Crystals of two elements: degree of spin polarisation near the Fermi level, Fermi velocity and net spin moment per atom

Here we look at 12 crystals of two elements. Their degree of spin polarisation near the Fermi level, Fermi velocity and net spin moment per atom were calculated in SIESTA with BLYP, and the table below shows the results. Before these calculations, all structures were relaxed with a different method, PBEsol. Only the mean atomic mass stands apart here, as it is obtained from the formula and not from the calculations.

| crystal | structure | degree of spin polarisation (%) | mean Fermi velocity (×10⁵ m/s) | mean atomic mass (u) | net moment per atom (μB) |
|---|---|---|---|---|---|
| Fe3Ge | Cu3Au type | 58 | 2.65 | 60.0 | 1.585 |
| VPt3 | Cu3Au type | 71 | 2.70 | 159.0 | 0.335 |
| Fe3Si | Fm-3m | 13 | 2.70 | 48.9 | 1.240 |
| CoPd | C2/m | 79 | 2.73 | 82.7 | 1.081 |
| NiPd | R-3m | 79 | 2.94 | 82.6 | 0.514 |
| FeO | rock salt | 99 | 3.08 | 35.9 | 1.997 |
| Fe3Pt | Cu3Au type | 51 | 3.27 | 90.7 | 2.079 |
| CoAg | R-3m | 74 | 3.31 | 83.4 | 0.832 |
| MnIr | CsCl type | 80 | 3.39 | 123.6 | 1.964 |
| NiPt | R-3m | 66 | 3.42 | 126.9 | 0.496 |
| CoCu3 | Cmmm | 50 | 3.50 | 62.4 | 0.331 |
| CoNi | R-3m | 71 | 3.53 | 58.8 | 1.121 |

If you compare the Fermi velocity with the net spin moment per atom, you will not find a consistent pattern in this table. In Fermi velocity, MnIr and NiPt hardly differ (3.39 ×10⁵ m/s against 3.42 ×10⁵ m/s). In net spin moment per atom, however, they do: 1.964 μB for MnIr, 0.496 μB for NiPt. As for the Fermi velocity, the two ends of the range are marked by CoNi with 3.53 ×10⁵ m/s and by Fe3Ge with 2.65 ×10⁵ m/s.